We calculated the transverse speed of sound, density and Young's modulus of 9 crystals of space group C2/m that contain oxygen with PBEsol, using VASP 6.6.1, and collect the results here.

| crystal | transverse speed of sound (km/s) | density (g/cm³) | Young's modulus (GPa) |
|---|---|---|---|
| MgH4Cl2O2 | 2.3 | 1.95 | 26.6 |
| Na2AlCoO4 | 4.8 | 4.34 | 240.5 |
| NaLi2Co3O6 | 4.2 | 5.08 | 228.3 |
| Na3InCo2O6 | 3.7 | 5.31 | 179.4 |
| Li3InCo2O6 | 3.3 | 5.43 | 150.2 |
| Sc2AlAg3O6 | 2.8 | 5.87 | 125.7 |
| ScAl2Ag3O6 | 3.0 | 6.10 | 147.1 |
| NaLi2Rh3O6 | 3.1 | 6.21 | 154.5 |
| LiCo2AgO4 | 2.0 | 6.59 | 73.8 |

As a rule, the Young's modulus is higher where the transverse speed of sound is higher, with some exceptions. One exception is MgH4Cl2O2, with a transverse speed of sound of 2.3 km/s and a Young's modulus of 26.6 GPa, compared with LiCo2AgO4, with a transverse speed of sound of 2.0 km/s and a Young's modulus of 73.8 GPa. Its transverse speed of sound is higher, but its Young's modulus is lower.